We calculated the elastic constant C11 and elastic constant C44 of 7 crystals that contain nitrogen with PBEsol, using VASP, and collect the results here.

```
crystal   structure  C11 (GPa)  C44 (GPa)
GaIn3N4       Pm-3m      291.1      130.6
WN2           P-6m2      615.8      234.5
InAlN2        P-4m2      303.8      110.0
Li4BN2Cl     P4/mmm       72.2        1.4
In4AsN3       P-43m      134.8       48.8
Pb2HN          R-3m      108.6       28.4
ScIn2N3       P-3m1      364.5       92.1
```

Crystals with a higher elastic constant C44 mostly have a higher elastic constant C11 as well, though the trend is not strict. The trend does not hold for GaIn3N4 and ScIn2N3. With 130.6 GPa against 92.1 GPa, GaIn3N4 has the higher elastic constant C44, and still its elastic constant C11, at 291.1 GPa, is lower than that of ScIn2N3, at 364.5 GPa. The elastic constant C44 is highest for WN2, with 234.5 GPa, and lowest for Li4BN2Cl, with 1.4 GPa.